The table below lists 6 crystals of four elements with their degree of spin polarisation near the Fermi level and maximum atomic spin moment, all calculated with PBEsol in VASP.

| crystal | degree of spin polarisation (%) | max. spin moment of an atom (μB) |
|---|---|---|
| CoCu2Pt2Rh (Pmm2) | 36.0 | 1.9 |
| FeCoPt2B2 (Fmm2) | 40.9 | 2.3 |
| HfFeCoNi (P4mm) | 65.3 | 2.6 |
| GaFe4Os2Sn (Amm2) | 14.9 | 2.2 |
| Y2MnCrO6 (P-6m2) | 96.7 | 3.6 |
| FeSbTe2S2 (P-6m2) | 11.7 | 1.4 |

There is a tendency for the maximum atomic spin moment to be larger where the degree of spin polarisation near the Fermi level is higher. CoCu2Pt2Rh and GaFe4Os2Sn go against this: the degree of spin polarisation near the Fermi level of CoCu2Pt2Rh is higher (36.0 % against 14.9 %), yet its maximum atomic spin moment is smaller (1.9 μB against 2.2 μB). Of all entries, Y2MnCrO6 has the largest maximum atomic spin moment (3.6 μB), while the maximum atomic spin moment of FeSbTe2S2 is smallest (1.4 μB).